The table below collects the calculated ionisation energy, minimum direct gap and electron affinity of 8 films that contain magnesium, obtained with PW91 in SIESTA 5.4.2. The crystal structures had been relaxed with PBEsol before these calculations.

```
crystal             crystal structure    film  ionisation energy (eV)  minimum direct gap (eV)  electron affinity (eV)
MgGeN2(100)                    Pna2_1  13.8 Å                    4.63                    1.491                    3.18
Mg2Zn3Se2S3(11-20)                R3m   5.9 Å                    5.96                    2.980                    2.98
Mg3HgTe3S(11-20)                 P3m1  11.1 Å                    5.28                    1.787                    3.49
MgGeO3(001)                      C2/c  10.2 Å                    6.17                    2.667                    3.57
MgZnO2(100)                    Pmn2_1   6.5 Å                    5.72                    2.423                    3.32
MgSe(11-20)                  wurtzite   6.3 Å                    5.99                    3.004                    2.99
Mg4CdS5(100)                    I-4m2   6.0 Å                    5.77                    2.846                    3.02
MgZnCd2S4(11-20)                 P3m1   4.0 Å                    6.40                    3.079                    3.32
```

Across the table, the minimum direct gap is largest for MgZnCd2S4(11-20) (3.079 eV) and smallest for MgGeN2(100) (1.491 eV). As a rule, the ionisation energy tends to be higher where the minimum direct gap is larger. An exception appears with Mg2Zn3Se2S3(11-20) and MgGeO3(001). Although Mg2Zn3Se2S3(11-20) has the larger minimum direct gap (2.980 eV against 2.667 eV), its ionisation energy of 5.96 eV is lower than the 6.17 eV of MgGeO3(001).